Calculations with PBEsol in VASP 6.6.1 gave the density of states near the Fermi level and mean nearest-neighbour distance of 9 crystals of space group I4/mmm, which are collected in the table. Unlike the other columns, the mean atomic mass was not calculated but derived from the formula.

| crystal | DOS within 0.2 eV of the Fermi level (states/eV per atom) | mean nearest-neighbour distance (Å) | mean atomic mass (u) |
|---|---|---|---|
| ZrPt8 | 0.910 | 2.7788 | 183.54 |
| Hf2Pd | 0.594 | 2.8459 | 154.47 |
| HfPd2Si2 | 0.491 | 2.4562 | 89.50 |
| Tl4Bi3Sb | 0.470 | 3.3410 | 195.78 |
| CrIn2F4 | 0.343 | 2.2299 | 51.09 |
| Zr5C2N3 | 0.269 | 2.2768 | 52.22 |
| Ag5Au4 | 0.264 | 2.8630 | 147.47 |
| Mn3Cd2O5 | 0.194 | 2.1976 | 46.96 |
| La2CuS4 | 0.189 | 2.5288 | 67.09 |

Of all entries, Tl4Bi3Sb has the largest mean nearest-neighbour distance (3.3410 Å) and Mn3Cd2O5 the smallest (2.1976 Å). As a tendency, the crystals whose mean atomic mass is higher also show a larger mean nearest-neighbour distance. Compared with Ag5Au4, ZrPt8 has a higher mean atomic mass, 183.54 u against 147.47 u. Its mean nearest-neighbour distance, however, is smaller: 2.7788 Å against 2.8630 Å.